## Calculated effective hole mass and effective electron mass of crystals that contain phosphorus

Runs with TASK in VASP 6.6.1 give the effective hole mass and effective electron mass of 9 crystals that contain phosphorus shown below. Structure relaxation precedes these calculations and uses r2SCAN. Some of these crystals exist only on paper. Whether each can be made lies outside what these calculations show.

```
crystal             hole mass (mₑ)  electron mass (mₑ)
Al2InAsP2 (Cm)               0.335                 0.3
Al3GaSb3P (R3m)              0.222                 0.2
Al2Ga2Sb3P (Cmm2)            0.188                 0.2
AlIn2AsP2 (P3m1)             0.263                 0.1
GaB2P3 (P3m1)                0.264                 0.3
Al4AsP3 (R3m)                0.396                 0.3
Al3CuP2Se2 (P-4m2)           0.878                 0.4
Si2BP (I-42d)                0.269                 0.3
B4PN3 (Pm)                   0.272                 0.4
```

The effective hole mass ranges from 0.188 mₑ for Al2Ga2Sb3P to 0.878 mₑ for Al3CuP2Se2. As a rule, where the effective hole mass is larger, the effective electron mass is larger too. Exceptions exist, among them Al4AsP3 and B4PN3. The effective hole mass of Al4AsP3 is larger (0.396 mₑ versus 0.272 mₑ), while its effective electron mass is smaller (0.3 mₑ versus 0.4 mₑ). The effective electron mass of AlIn2AsP2, 0.1 mₑ, differs clearly from that of GaB2P3, 0.3 mₑ, although their effective hole masses are close (0.263 mₑ and 0.264 mₑ).